### Crystals that contain platinum and their formation energy and net spin moment per atom

This table presents the formation energy and net spin moment per atom of 7 crystals that contain platinum. The values were computed with optB88-vdW using VASP.

```
crystal,formation energy (eV/atom),net moment per atom (μB)
LaNi2Pt3 (Cmmm),-0.66,0.1
LaNi4Pt (Cmmm),-0.50,0.2
Al2CoPt (Heusler),-0.78,0.3
Ti2Co3Pt3 (R-3m),-0.58,0.3
CoCu2Pt (R3m),0.04,0.5
Fe2NiPt (P2/m),-0.06,1.6
Fe2CoPt (P-6m2),0.04,1.8
```

- The net spin moment per atom is largest for Fe2CoPt, with 1.8 μB, and smallest for LaNi2Pt3, with 0.1 μB.
- A larger net spin moment per atom is usually accompanied by a higher formation energy in this table.
- Not every pair follows the trend. Al2CoPt, whose net spin moment per atom is larger than that of LaNi4Pt (0.3 μB versus 0.2 μB), has a formation energy of -0.78 eV/atom, which is lower than the -0.50 eV/atom found for LaNi4Pt.